All values in the following table come from PET-OMAD-S calculations in UPET and give the Poisson's ratio, maximum zone-centre phonon frequency without LO shift and minimum optical phonon frequency of 7 crystals that contain iodine.

```
crystal                    Poisson's ratio  max. phonon at Γ, no LO shift (cm⁻¹)  min. optical phonon at Γ (cm⁻¹)
Sc3C2I (P-3m1)                       0.197                                 565.9                             81.3
SrCaSbI (Pmmm)                       0.261                                 164.3                             43.8
PbIF (P4/nmm)                        0.262                                 252.9                             38.2
MgScSe2I (I-4m2)                     0.348                                 301.9                             35.1
Hg2AsI (R3m)                         0.391                                 197.8                             21.2
AgAuI2 (P3m1)                        0.430                                 126.4                             16.9
TlPbI3 (cubic perovskite)            0.385                                  91.8                            −45.3
```

Sorting the table by minimum optical phonon frequency shows the Poisson's ratio mostly falling, so crystals with a higher minimum optical phonon frequency usually have a lower Poisson's ratio. One exception to this is Hg2AsI, which has a higher minimum optical phonon frequency than TlPbI3 (21.2 cm⁻¹ against −45.3 cm⁻¹), yet its Poisson's ratio of 0.391 is higher than the 0.385 of TlPbI3. The Poisson's ratio ranges from 0.197 for Sc3C2I up to 0.430 for AgAuI2.

Where the table gives a negative phonon frequency, the value is really imaginary, and this tells us that the structure as written is not stable.